The table below gives the mean nearest-neighbour distance, formation energy and density of 16 crystals that contain iodine, as calculated with PET-OMat-S+D3(BJ) in UPET. The mean atomic mass is not a result of the calculations. It follows directly from the chemical formula.

```
crystal	structure	mean nearest-neighbour distance (Å)	formation energy (eV/atom)	density (g/cm³)	mean atomic mass (u)
BiI3	P-31m	3.09	-0.783	5.77	147.42
CsRbPb2I6	P4/mmm	3.40	-1.228	4.66	139.42
NbBiI8	C2/m	2.85	-0.702	5.62	131.71
CuAuI2	P3m1	2.61	-0.159	7.24	128.58
CdI2	P-3m1	3.00	-0.869	5.67	122.07
HgICl	P-4m2	2.69	-0.677	5.92	120.98
CsKSn2I6	P4/mmm	3.34	-1.165	4.12	117.08
CaCdI4	P2/m	3.04	-1.402	4.88	110.01
K4PbI6	Pbam	3.36	-1.514	4.19	102.27
TaI2Cl2	Immm	2.53	-1.213	5.61	101.13
BiAsS2I2	Pmc2_1	2.66	-0.483	5.85	100.30
Cs2Ag4IBrCl4	Pm	2.76	-1.092	4.70	87.16
Sb2S2IBr	Pmn2_1	2.68	-0.596	5.18	85.74
Rb3HI2	P4/mmm	3.28	-1.130	3.01	85.20
ZrPI	P3m1	2.69	-0.943	5.17	83.03
Sr2H3I	P-3m1	2.63	-1.029	4.41	50.86
```

The values of density lie between 3.01 g/cm³, found for Rb3HI2, and 7.24 g/cm³, found for CuAuI2. Taken as a whole, the table shows a higher density for crystals whose formation energy is higher. Compare Rb3HI2 and CaCdI4: the formation energy is higher for Rb3HI2 (-1.130 eV/atom against -1.402 eV/atom), whereas the density of Rb3HI2 is lower (3.01 g/cm³ against 4.88 g/cm³). This does not follow the tendency.